Band gap and mean nearest-neighbour distance in sheets that contain molybdenum

Using tblite and the GFN1-xTB method, we computed the band gap and mean nearest-neighbour distance for 8 sheets that contain molybdenum, and the table gathers them in one place.

| crystal | band gap (eV) | mean nearest-neighbour distance (Å) |
|---|---|---|
| W3MoSeS7 | 1.897 | 2.43 |
| NbMoS4 | 0.000 | 2.44 |
| Nb2MoSeS5 | 0.000 | 2.44 |
| Nb2Mo2Se3S5 | 0.000 | 2.46 |
| W3MoSe4S4 | 1.893 | 2.46 |
| Mo3Se4S2 | 1.310 | 2.51 |
| TaW2MoSe8 | 0.000 | 2.53 |
| Mo3TeSe5 | 1.353 | 2.58 |

There is no evident pattern connecting the band gap with the mean nearest-neighbour distance among these crystals. Of the crystals in the table, 3 contain niobium. Their mean band gap is 0.000 eV, against 1.291 eV for the others.